# Calculated minimum direct gap, electron affinity and ionisation energy of films with (010) faces

The table that follows gathers 11 films with (010) faces together with their minimum direct gap, electron affinity and ionisation energy. The values are not measured but calculated, with rSCAN as implemented in VASP. Before these calculations, I relaxed the structures with a different method, PBE.

```
crystal        crystal structure                     film  minimum direct gap (eV)  electron affinity (eV)  ionisation energy (eV)
TiSiO4(010)                 Cmmm                   12.7 Å                     1.42                     6.7                   8.103
HfO2(010)                 Pca2_1                    5.1 Å                     4.00                     3.7                   7.609
ZrHfO4(010)                    –   10 Å, O at the surface                     3.84                     3.7                   7.436
ZrHfSeO3(010)                  –  10 Å, Se at the surface                     2.48                     4.6                   6.829
Si2GeN4(010)              P2_1/m                    7.5 Å                     1.20                     4.9                   6.115
AlGa2P2N(010)                 Cm                    7.3 Å                     2.13                     3.8                   5.843
Y2O3(010)                   Pbcn                   11.6 Å                     3.36                     2.4                   5.675
Pb5SeS4(010)                C2/m                    4.3 Å                     2.10                     3.1                   5.077
Sb2Te2Se(010)                 Pm                   10.5 Å                     0.35                     4.7                   5.050
GeSnTeS(010)                  Cm                    8.4 Å                     1.17                     4.0                   4.971
Si3Ge(010)                  Imm2         19.3 Å, H-capped                     0.82                     4.0                   4.603
```

There is a tendency, though not a strict one, for the ionisation energy to increase with the minimum direct gap. I note an exception in Y2O3(010) and TiSiO4(010). Although Y2O3(010) has a larger minimum direct gap (3.36 eV) than TiSiO4(010) (1.42 eV), its ionisation energy of 5.675 eV is lower than the 8.103 eV found for TiSiO4(010). Pb5SeS4(010) and Si2GeN4(010) also run against the tendency: the minimum direct gap is 2.10 eV for Pb5SeS4(010) and 1.20 eV for Si2GeN4(010), yet the ionisation energy is 5.077 eV for Pb5SeS4(010) and 6.115 eV for Si2GeN4(010), so the ionisation energy of Pb5SeS4(010) is lower. Of the crystals in the table, TiSiO4(010) has the highest ionisation energy, 8.103 eV, and Si3Ge(010) the lowest, 4.603 eV.